Calculated volume per atom and formation energy of crystals of three elements

Calculated values of the volume per atom and formation energy are reported here for 19 crystals of three elements. All calculations used SevenNet-0+D3(BJ) as implemented in SevenNet 0.13.0.

| crystal | structure | volume per atom (Å³) | formation energy (eV/atom) |
|---|---|---|---|
| Cs2PtI6 | Fm-3m | 40.33 | -1.152 |
| In2TeSe | P-3m1 | 32.56 | -0.368 |
| Ga7InTe8 | P3m1 | 30.54 | -0.307 |
| MgZnTe2 | Pmn2_1 | 30.53 | -0.601 |
| HfGeO4 | P6_3mc | 25.49 | -2.481 |
| NaLaS2 | I4_1/amd | 24.41 | -1.979 |
| Sn3Se4S2 | Cm | 23.91 | -0.451 |
| Mg2Cd3O5 | R3m | 14.71 | -1.673 |
| Ce3ZrO8 | C2/c | 12.89 | -3.500 |
| GePbO4 | Cmmm | 11.85 | -1.250 |
| ScAsO4 | I4_1/amd | 11.75 | -2.335 |
| MgNb2O6 | Pbcn | 11.57 | -2.698 |
| ZrHf2O6 | P-3m1 | 10.88 | -3.526 |
| AlInO3 | R3 | 10.62 | -2.311 |
| AlGaO3 | Cm | 10.08 | -2.529 |
| TiSiO4 | P2/c | 10.01 | -2.862 |
| Si3SnO8 | Cmmm | 8.93 | -2.417 |
| SiGeO4 | P2_1/c | 8.69 | -2.242 |
| MgSiO3 | Pnma | 8.13 | -2.771 |

Volume per atom and formation energy broadly go together in this set, with a larger volume per atom usually matched by a higher formation energy. The tendency does not hold for Ce3ZrO8 and SiGeO4. Although Ce3ZrO8 has a larger volume per atom (12.89 Å³, against 8.69 Å³ for SiGeO4), its formation energy of -3.500 eV/atom is lower than the -2.242 eV/atom of SiGeO4.

HfGeO4 and GePbO4 also do not follow the trend. The volume per atom is larger for HfGeO4 (25.49 Å³) than for GePbO4 (11.85 Å³), while the formation energy of HfGeO4 (-2.481 eV/atom) is lower than that of GePbO4 (-1.250 eV/atom). A mean volume per atom of 11.97 Å³ is found for the 13 entries that contain oxygen, as against 30.38 Å³ for the others. Of all entries, the volume per atom is largest for Cs2PtI6, at 40.33 Å³, and smallest for MgSiO3, at 8.13 Å³.